Listed here are the change in volume per atom and distance to the site's neighbours of 6 point defects in crystals that contain antimony, each value calculated with LDA in VASP 6.6.1.

```
crystal     crystal structure                                                                defect  change in volume (%)  mean distance to neighbours (Å)
GaInSbAs                  R3m  Sn-doped, +1.5% biaxial strain in the (0001) plane, cell of 28 atoms                  0.97                             2.69
BaZrAg2Sb4               P4mm                                            Sc-doped, cell of 32 atoms                  0.12                             3.18
In4Sb2AsP                 I-4                                            Se-doped, cell of 32 atoms                 -0.39                             2.76
LaAuSb2                P4/nmm                                                                 25% Y                 -1.98                             3.25
GaInSb2                    Cm                                                              11.1% Cd                  0.48                             2.74
In2SbAs                 P-4m2                                                              6.25% Sn                  0.81                             2.67
```

- The distance to the site's neighbours ranges from 2.67 Å for In2SbAs with 6.25% Sn to 3.25 Å for LaAuSb2 with 25% Y.
- As a rule, the change in volume per atom falls as the distance to the site's neighbours rises in this table, though not in every case.
- The tendency does not hold for Sn-doped GaInSbAs and In2SbAs with 6.25% Sn. The distance to the site's neighbours of Sn-doped GaInSbAs is larger (2.69 Å against 2.67 Å), but its change in volume per atom (0.97 %) is larger than that of In2SbAs with 6.25% Sn (0.81 %).
- The 3 crystals that contain arsenic have a mean distance to the site's neighbours of 2.71 Å, the others one of 3.06 Å.